## Calculated volume per atom and band gap of crystals of space group Pm-3m that contain fluorine

The table below lists the volume per atom and band gap of 15 crystals of space group Pm-3m that contain fluorine, all calculated with PBEsol in VASP. The band gaps obtained with PBEsol are, as a rule, smaller than those found by measurement.

| crystal | volume per atom (Å³) | band gap (eV) |
|---|---|---|
| Rb4Br3F | 37.1 | 3.974 |
| Rb3TeF | 32.8 | 2.155 |
| Rb4ClF3 | 26.4 | 5.125 |
| Cs3NaF4 | 24.3 | 4.390 |
| CsRb3F4 | 23.3 | 5.156 |
| K4ClF3 | 22.6 | 5.457 |
| BaPb3F8 | 17.6 | 4.464 |
| SnPb3F8 | 16.8 | 3.458 |
| HgPb3F8 | 16.3 | 3.003 |
| Na4ClF3 | 15.4 | 5.501 |
| Sr3CdF8 | 15.2 | 4.827 |
| BaCd3F8 | 14.5 | 3.273 |
| SrCa3F8 | 14.0 | 6.987 |
| CaCd3F8 | 13.2 | 3.479 |
| Na4HF3 | 12.6 | 5.151 |

At one end of the range stands Rb4Br3F, whose volume per atom of 37.1 Å³ is the largest in the table, and at the other end Na4HF3, with 12.6 Å³. No consistent pattern links the volume per atom to the band gap among the crystals listed.